## Results for point defects in crystals that contain palladium: defect formation energy, density of states near the Fermi level and maximum shift of a host atom

This table covers 7 point defects in crystals that contain palladium. Their defect formation energy, density of states near the Fermi level and maximum shift of a host atom come from PBEsol calculations run in the unnamed code.

```
crystal      crystal structure                                                                       defect  defect formation energy (eV)  DOS within 0.4 eV of the Fermi level (states/eV per atom)  max. shift of a host atom (Å)
NiPd                      C2/m                  Pd-on-Ni antisite (next to 5 Ni and 7 Pd), cell of 24 atoms                         -0.01                                                      1.432                            0.1
Fe6Co3Ni2Pd               Cmmm      Pd-on-Fe antisite (next to 4 Co, 4 Fe, 2 Ni and 2 Pd), cell of 24 atoms                          0.13                                                      1.015                            0.1
PdPtW                     Imm2  Pd-on-W antisite, −1.2% biaxial strain in the (001) plane, cell of 27 atoms                          0.68                                                      0.619                            0.1
Ti2PdIrSi4                  Pm                                          Ti-on-Ir antisite, cell of 32 atoms                         -0.16                                                      0.497                            0.2
Cu2AuPd6Sn3               Pmmm            Cu-on-Sn antisite (next to 2 Au, 2 Cu and 8 Pd), cell of 24 atoms                          0.74                                                      0.339                            0.2
PdGe                      Pnma                                          Ge-on-Pd antisite, cell of 32 atoms                          1.36                                                      0.330                            0.2
HfPd3                 P6_3/mmc                            Pd-on-Hf antisite (site 2 of 2), cell of 32 atoms                          4.63                                                      0.304                            0.0
```

The density of states near the Fermi level ranges from 0.304 states/eV per atom for the Pd-on-Hf antisite in HfPd3 to 1.432 states/eV per atom for the Pd-on-Ni antisite in NiPd. In most pairs, the crystal with the higher defect formation energy has the lower density of states near the Fermi level. The Pd-on-Fe antisite in Fe6Co3Ni2Pd and the Ti-on-Ir antisite in Ti2PdIrSi4 run against this tendency: the Pd-on-Fe antisite in Fe6Co3Ni2Pd has the higher defect formation energy (0.13 eV against -0.16 eV), yet its density of states near the Fermi level is higher, 1.015 states/eV per atom against 0.497 states/eV per atom.